We calculated the maximum gap near the Fermi level, distance to the site's neighbours and change in volume per atom of 19 aluminium-doped crystals that contain germanium with PBE as implemented in VASP, and the values are collected in the table.

```
crystal    crystal structure                      defect  max. gap near the Fermi level (eV)  mean distance to neighbours (Å)  change in volume (%)
SiGeSn2O8               Cmm2  Al-doped, cell of 24 atoms                                 1.8                           1.9529                  -3.5
GeSn3O8                 Pmmm  Al-doped, cell of 24 atoms                                 1.0                           1.9765                  -2.9
TiGeO4                  Pnc2  Al-doped, cell of 24 atoms                                 2.3                           1.9356                  -1.3
HfGeSn2N4                 Cm  Al-doped, cell of 32 atoms                                 1.3                           1.9089                  -0.7
Si5GeN8                 R-3m  Al-doped, cell of 56 atoms                                 2.8                           1.9646                  -0.3
HfGeO4                I4_1/a  Al-doped, cell of 24 atoms                                 4.1                           1.8131                  -0.2
ZrHfGe2O8                I-4  Al-doped, cell of 24 atoms                                 3.9                           1.8131                  -0.2
Cs2GeCl6               Fm-3m  Al-doped, cell of 36 atoms                                 2.9                           2.3371                  -0.2
ZrTiGe2O8               Immm  Al-doped, cell of 36 atoms                                 1.5                           1.9561                  -0.2
Si2GeN4                   Cc  Al-doped, cell of 28 atoms                                 3.3                           1.8573                   0.1
Ge3N4                  Fd-3m  Al-doped, cell of 28 atoms                                 1.9                           1.9246                   0.2
Ge2SiN4                I-42d  Al-doped, cell of 28 atoms                                 2.3                           1.8769                   0.2
Hf3Ge3N8                 P-6  Al-doped, cell of 28 atoms                                 1.5                           1.9114                   0.2
SiGe             zinc blende  Al-doped, cell of 32 atoms                                 0.6                           2.4696                   0.6
Si3Ge3N8                Imm2  Al-doped, cell of 28 atoms                                 2.0                           1.9969                   1.1
Si5Ge                   P2/m  Al-doped, cell of 24 atoms                                 0.4                           2.4439                   1.2
SiGeO4               P-42_1m  Al-doped, cell of 24 atoms                                 2.7                           1.8929                   1.9
Si3Ge2O10                 C2  Al-doped, cell of 30 atoms                                 4.4                           1.7526                   2.6
Si3GeO8                   P1  Al-doped, cell of 24 atoms                                 4.5                           1.7473                   2.7
```

- Among these crystals, the maximum gap near the Fermi level reached its maximum of 4.5 eV for Al-doped Si3GeO8 and its minimum of 0.4 eV for Al-doped Si5Ge.
- The distance to the site's neighbours tended to be smaller where the maximum gap near the Fermi level was larger, with some exceptions.
- The trend was broken by Al-doped Cs2GeCl6 and Al-doped HfGeSn2N4: although the maximum gap near the Fermi level was larger for Al-doped Cs2GeCl6 (2.9 eV) than for Al-doped HfGeSn2N4 (1.3 eV), the distance to the site's neighbours of Al-doped Cs2GeCl6 was larger, at 2.3371 Å against 1.9089 Å.
- The 3 crystals that contain tin had a mean maximum gap near the Fermi level of 1.4 eV, compared with 2.6 eV for the remainder.